Work function and net spin moment per atom of films that contain chromium

Here we give calculated work function and net spin moment per atom for 6 films that contain chromium. All values come from AM05 runs in SIESTA. Geometries were relaxed with PBEsol before the runs reported here.

<table>
<tr><th>crystal</th><th>crystal structure</th><th>film</th><th>work function (eV)</th><th>net moment per atom (μB)</th></tr>
<tr><td>Nb2MnCrP2(100)</td><td>Pmn2_1</td><td>7.0 Å</td><td>3.80</td><td>0.54</td></tr>
<tr><td>NbCrO4(100)</td><td>I-4m2</td><td>5.8 Å</td><td>4.39</td><td>0.46</td></tr>
<tr><td>CrAgTe2(11-20)</td><td>P-3m1</td><td>4.2 Å</td><td>4.68</td><td>0.75</td></tr>
<tr><td>CrCuS2(11-20)</td><td>R3m</td><td>3.5 Å</td><td>4.74</td><td>0.75</td></tr>
<tr><td>HfTaCrN3(010)</td><td>Imm2</td><td>8.7 Å</td><td>2.77</td><td>0.28</td></tr>
<tr><td>TiCr2S4(001)</td><td>C2/m</td><td>15.8 Å</td><td>4.67</td><td>0.54</td></tr>
</table>

Crystals with a larger work function tend to have a larger net spin moment per atom as well. Compare NbCrO4(100) and Nb2MnCrP2(100): NbCrO4(100) has the larger work function, 4.39 eV against 3.80 eV, yet its net spin moment per atom of 0.46 μB is smaller than the 0.54 μB found for Nb2MnCrP2(100). CrAgTe2(11-20) and TiCr2S4(001) have nearly the same work function (4.68 eV and 4.67 eV) but clearly different net spin moments per atom (0.75 μB and 0.54 μB).